Calculations with SevenNet-l3i5 in SevenNet gave the minimum optical phonon frequency, maximum zone-centre phonon frequency without LO shift and volume per atom of 15 crystals of three elements, which are listed here.

| crystal | min. optical phonon at Γ (cm⁻¹) | max. phonon at Γ, no LO shift (cm⁻¹) | volume per atom (Å³) |
|---|---|---|---|
| Ge2CO6 (C222) | -146.3 | 1094 | 13.4 |
| CaTiO3 (cubic perovskite) | -142.4 | 554 | 11.8 |
| Zr4Ni3P8 (P-4m2) | -80.7 | 361 | 15.3 |
| ScAlSb2 (P4/mmm) | -55.7 | 202 | 25.3 |
| ThCo2Sn2 (P4/nmm) | -44.8 | 256 | 19.8 |
| CoNiCu4 (R-3m) | -26.1 | 264 | 13.5 |
| NiAuSn4 (P4/mmm) | 24.1 | 114 | 23.7 |
| Si3GeSn2 (I-4m2) | 76.4 | 325 | 25.8 |
| TiReSi (P-62m) | 84.4 | 372 | 14.5 |
| ZnCdO2 (P-4m2) | 95.9 | 480 | 14.6 |
| PtRhRu2 (I4/mmm) | 103.7 | 195 | 14.5 |
| ZrNbN2 (P-6m2) | 152.3 | 725 | 11.5 |
| ZrMoN2 (P-6m2) | 152.4 | 695 | 11.3 |
| FeCoB2 (P2_1/m) | 164.2 | 611 | 7.9 |
| TiVSi (half-Heusler) | 166.3 | 289 | 17.6 |

In most cases, a larger volume per atom goes with a lower maximum zone-centre phonon frequency without LO shift. The tendency does not hold for Si3GeSn2 and PtRhRu2. Although Si3GeSn2 has the larger volume per atom, 25.8 Å³ compared with 14.5 Å³, its maximum zone-centre phonon frequency without LO shift of 325 cm⁻¹ is higher than the 195 cm⁻¹ of PtRhRu2.

Ge2CO6 and CoNiCu4 have nearly the same volume per atom (13.4 Å³ and 13.5 Å³), but their maximum zone-centre phonon frequency without LO shift differs clearly: 1094 cm⁻¹ against 264 cm⁻¹. For the 3 crystals that contain tin, the mean volume per atom is 23.1 Å³. For the remaining crystals it is 14.3 Å³. The phonon frequencies are tabulated with imaginary values given as negative numbers. Any negative entry therefore marks the structure as not stable in this form.